Here we have 19 crystals that contain bismuth, and for each one the table lists the bulk modulus, maximum zone-centre phonon frequency without LO shift, shear modulus and Poisson's ratio, which we calculated with PET-MAD-S 1.6+D3(BJ) in UPET 0.3.1. So a word of caution: whether every crystal here can be made is not something these calculations show, and a few are known only on paper.

```
crystal             bulk modulus (GPa)  max. phonon at Γ, no LO shift (cm⁻¹)  shear modulus (GPa)  Poisson's ratio
BiSbI6 (R3)                      11.50                                153.98                    7           0.2417
LiBiCl4 (C2/m)                   17.26                                268.64                   10           0.2534
BiSb3Te3S3 (Cm)                  24.24                                313.08                   10           0.3244
GeBiTe3 (P-31m)                  24.28                                280.40                   13           0.2687
Tl2Pt4Bi3I3 (Cm)                 29.46                                153.50                   12           0.3142
Bi3SbTe3Se3 (Pm)                 32.25                                180.65                   17           0.2720
BiSb3Te2Se4 (Pm)                 34.38                                202.18                   19           0.2686
GeSnBi4Se8 (Cm)                  34.48                                205.88                   19           0.2678
BiSb3Te2Se4 (Cm)                 34.69                                201.23                   19           0.2709
BiSbSe3 (Cm)                     35.84                                198.87                   20           0.2620
BiSbSe3 (R3m)                    36.42                                202.79                   21           0.2602
NbIr2BiS8 (Pmn2_1)               37.87                                395.13                   21           0.2698
Li2InBiS4 (C2/m)                 49.99                                292.58                   32           0.2341
TaBiF8 (Cmmm)                    54.12                                697.65                   19           0.3451
Al3GaBiAs3 (R3m)                 61.47                                378.99                   34           0.2647
ScAg2BiS4 (P2/m)                 73.05                                288.33                   20           0.3756
BiSbN2F2 (C2/c)                  73.55                                712.49                   40           0.2694
LiWBiO6 (Imma)                   98.77                                970.35                   71           0.2108
Li2VBiO6 (R3)                   114.92                                779.63                   62           0.2729
```

Poisson's ratio and shear modulus don't seem to be connected in any clear way for these crystals. Compare GeBiTe3 and Li2VBiO6. Their Poisson's ratio is nearly the same, 0.2687 and 0.2729, but their shear modulus differs clearly, 13 GPa against 62 GPa.